Here are 12 crystals that contain aluminium with their band gap and effective electron mass, calculated with PBE using Quantum ESPRESSO. As for the mean atomic mass, that is taken from the formula rather than calculated.

| crystal | mean atomic mass (u) | band gap (eV) | electron mass (mₑ) |
|---|---|---|---|
| AlIn4AsP4 (Imm2) | 69 | 0.546 | 0.05 |
| Al4Ga2As4PN (C222) | 49 | 0.309 | 0.07 |
| Al2Ga2As3N (C2) | 54 | 0.353 | 0.07 |
| Al4Sb3As (Amm2) | 69 | 0.443 | 0.09 |
| Al5GaIn6As2P10 (P1) | 56 | 1.056 | 0.11 |
| Al2Ga5InN8 (Cm) | 39 | 1.633 | 0.18 |
| BaAl2SnO6 (R32) | 41 | 0.329 | 0.19 |
| AlGa5As2P4 (P3m1) | 54 | 0.474 | 0.22 |
| Al2GaAsP2 (Cm) | 43 | 1.573 | 0.26 |
| Al2GaInO6 (P-6m2) | 33 | 1.935 | 0.26 |
| K2NaAlF6 (Fm-3m) | 24 | 6.827 | 0.54 |
| K4LiAlF8 (C2/m) | 24 | 5.728 | 0.61 |

On the whole, the mean atomic mass falls as the effective electron mass rises in this table. Compare Al5GaIn6As2P10 with Al4Ga2As4PN. The effective electron mass of Al5GaIn6As2P10 is larger (0.11 mₑ against 0.07 mₑ), and still its mean atomic mass of 56 u is higher than that of Al4Ga2As4PN, which is 49 u. AlGa5As2P4 and Al2Ga5InN8 are another exception: AlGa5As2P4 has the larger effective electron mass (0.22 mₑ against 0.18 mₑ), yet its mean atomic mass is higher than that of Al2Ga5InN8 (54 u against 39 u). Looking at effective electron mass, K4LiAlF8 comes out highest at 0.61 mₑ and AlIn4AsP4 lowest at 0.05 mₑ.